The table lists the degree of spin polarisation near the Fermi level, maximum atomic spin moment and volume per atom of 6 crystals of space group P-6m2 that contain iridium, all calculated with PBE in VASP.

<table>
<tr><th>crystal</th><th>degree of spin polarisation (%)</th><th>max. spin moment of an atom (μB)</th><th>volume per atom (Å³)</th></tr>
<tr><td>Al5Co3Ir2</td><td>2</td><td>1.79</td><td>14.0</td></tr>
<tr><td>Mn3Al3Ir2</td><td>30</td><td>3.31</td><td>15.3</td></tr>
<tr><td>Co2PdIrGe2</td><td>38</td><td>1.19</td><td>13.7</td></tr>
<tr><td>NdAuIrSi3</td><td>61</td><td>3.10</td><td>17.6</td></tr>
<tr><td>Co3Ir</td><td>18</td><td>1.72</td><td>12.1</td></tr>
<tr><td>FeNiIr2</td><td>38</td><td>2.10</td><td>13.0</td></tr>
</table>

At the top of the volume per atom range stands NdAuIrSi3 with 17.6 Å³. At the bottom stands Co3Ir with 12.1 Å³. Crystals with a larger volume per atom mostly have a larger maximum atomic spin moment as well.

An exception appears between Al5Co3Ir2 (volume per atom 14.0 Å³, maximum atomic spin moment 1.79 μB) and FeNiIr2 (volume per atom 13.0 Å³, maximum atomic spin moment 2.10 μB). The volume per atom is larger for Al5Co3Ir2, but its maximum atomic spin moment is smaller. Crystals that contain cobalt (3 in the table) reach a mean volume per atom of 13.3 Å³, compared with 15.3 Å³ for the rest. Measured volumes are usually slightly smaller than those from PBE, so the densities here are likely slightly too low.